## Calculated effective electron mass and mean nearest-neighbour distance for single layers

The numbers below are calculated, not measured. They give effective electron mass and mean nearest-neighbour distance for 8 single layers, from LDA runs in VASP 6.6.1.

<table>
<tr><th>crystal</th><th>electron mass (mₑ)</th><th>mean nearest-neighbour distance (Å)</th></tr>
<tr><td>GeBi2Te4</td><td>0.1</td><td>2.99</td></tr>
<tr><td>Bi2Te2Se</td><td>0.1</td><td>2.99</td></tr>
<tr><td>Sb8Te5Se6S</td><td>0.2</td><td>2.74</td></tr>
<tr><td>Sb8Te3Se6S3</td><td>0.3</td><td>2.66</td></tr>
<tr><td>Pt2Sn2Se5S3</td><td>0.6</td><td>2.46</td></tr>
<tr><td>ZrPtSe2S2</td><td>0.4</td><td>2.44</td></tr>
<tr><td>Ga4TeSe2S</td><td>0.2</td><td>2.41</td></tr>
<tr><td>MnSnP2Se6</td><td>1.1</td><td>2.33</td></tr>
</table>

There is a rough inverse trend. A larger mean nearest-neighbour distance mostly comes with a smaller effective electron mass. The trend breaks for Pt2Sn2Se5S3 and Ga4TeSe2S. Their mean nearest-neighbour distances are 2.46 Å and 2.41 Å, their effective electron masses 0.6 mₑ and 0.2 mₑ. So Pt2Sn2Se5S3 has the larger mean nearest-neighbour distance but a larger effective electron mass.